The table below lists 8 point defects in crystals that contain zinc with their maximum atomic spin moment and distance to the site's neighbours, all calculated with PBEsol in VASP 6.6.1.

```
crystal     crystal structure                                                                 defect  max. spin moment of an atom (μB)  mean distance to neighbours (Å)
Mg5ZnO6                  C2/m                                                                 10% Au                              0.45                           2.2793
MgZnGeSnO6                 R3                                             Ag-doped, cell of 40 atoms                              0.42                           2.2477
MgZn3Cl8                   P1                                              S-doped, cell of 24 atoms                              0.51                           2.2629
MgZnSe2                    Cm  Ni-doped, +0.8% biaxial strain in the (10-10) plane, cell of 32 atoms                              1.17                           2.3854
MnZn                CsCl type                                                               12.5% Ga                              2.70                           2.5454
Zn6WTeN8                   Pm                                                                6.25% C                              0.22                           2.0246
Rb2ZnNiCl6              P-3m1                                             Cs-doped, cell of 30 atoms                              1.42                           3.5785
MgZnO2                   R-3m                                             Ag-doped, cell of 28 atoms                              0.33                           2.2704
```

Crystals with a larger maximum atomic spin moment tend to have a larger distance to the site's neighbours as well, though not in every case. For Ag-doped MgZnGeSnO6 against Ag-doped MgZnO2 it works the other way: the larger maximum atomic spin moment belongs to Ag-doped MgZnGeSnO6 (0.42 μB against 0.33 μB), but the distance to the site's neighbours of Ag-doped MgZnGeSnO6 is smaller (2.2477 Å against 2.2704 Å). The 5 crystals that contain magnesium have a mean distance to the site's neighbours of 2.2891 Å, compared with 2.7162 Å for the others. The largest distance to the site's neighbours in the table belongs to Cs-doped Rb2ZnNiCl6 (3.5785 Å), and the smallest to Zn6WTeN8 with 6.25% C (2.0246 Å).